**Table of band gap and lattice parameter a for crystals of space group F-43m that contain oxygen**

Using PBEsol as implemented in VASP 6.6.1, the band gap and lattice parameter a of 18 crystals of space group F-43m that contain oxygen were calculated. The results are shown below.

```
crystal	band gap (eV)	a (Å)
NaInFe4O8	0.00	8.60
CaTaNbO6	1.75	7.86
NaLaTaAlO6	3.27	7.70
KLaZrHfO6	2.72	8.21
CsRbW4O12	0.00	10.34
BaSrNiAsO6	0.00	7.74
SrCaZrHfO6	3.45	8.20
MgTi4NiO8	0.00	8.39
CaHfSnPbO6	3.29	8.13
SrZrHfPbO6	3.01	8.24
Mn4NiCuO8	0.00	8.14
RbLaTiNbO6	0.00	7.94
CaSO4	5.18	8.46
ZnIn4NiO8	0.00	8.92
BaHfTiSnO6	2.25	8.06
BaSrPrSbO6	0.00	8.51
LiHfTiBiO6	1.29	7.90
MgMn4CuO8	0.00	8.15
```

The lattice parameter a ranges from 7.70 Å for NaLaTaAlO6 to 10.34 Å for CsRbW4O12. No clear connection between the lattice parameter a and the band gap can be seen among these crystals. The band gaps given by PBEsol are as a rule smaller than measured band gaps.